Maximum shift of a host atom and outward shift of the neighbours of aluminium vacancies

We used MACE 0.3.16 with MACE-MPA-0+D3(BJ) to calculate the maximum shift of a host atom and outward shift of the neighbours of 9 aluminium vacancies. The table shows the values.

```
crystal     crystal structure                                                                  defect  max. shift of a host atom (Å)  mean outward shift of neighbours (Å)
Al3GaO6                    R3                              Al vacancy (site 2 of 3), cell of 39 atoms                           0.18                                 0.157
Al5InN6                    Cm                              Al vacancy (site 3 of 5), cell of 23 atoms                           0.21                                 0.149
AlGaIn2O6                  R3                                            Al vacancy, cell of 39 atoms                           0.22                                 0.198
GaAlP2                   P3m1                              Al vacancy (site 2 of 3), cell of 35 atoms                           0.25                                -0.184
ScAlO3                    R3c                                            Al vacancy, cell of 39 atoms                           0.26                                 0.130
Al2Ga2As3P                 Cm                             Al vacancy (next to 4 As), cell of 31 atoms                           0.34                                -0.317
AlGaSbAs                  R3m  Al vacancy, +0.8% biaxial strain in the (0001) plane, cell of 27 atoms                           0.50                                -0.172
Al2SeS                    R3m                              Al vacancy (site 1 of 4), cell of 31 atoms                           1.21                                -0.666
Al2In3AsP4                R3m                              Al vacancy (site 1 of 2), cell of 29 atoms                           2.04                                -0.595
```

Of all entries, the Al vacancy in AlGaIn2O6 has the largest outward shift of the neighbours (0.198 Å). The Al vacancy in Al2SeS has the smallest (-0.666 Å). Crystals with a larger outward shift of the neighbours mostly have a smaller maximum shift of a host atom. Compare the Al vacancy in AlGaIn2O6 and the Al vacancy in Al3GaO6. The outward shift of the neighbours is 0.198 Å for the Al vacancy in AlGaIn2O6 and 0.157 Å for the Al vacancy in Al3GaO6. The maximum shift of a host atom of the Al vacancy in AlGaIn2O6, 0.22 Å, is nevertheless larger than that of the Al vacancy in Al3GaO6, 0.18 Å. The mean outward shift of the neighbours is 0.162 Å over the 3 crystals that contain oxygen and -0.297 Å over the remaining ones.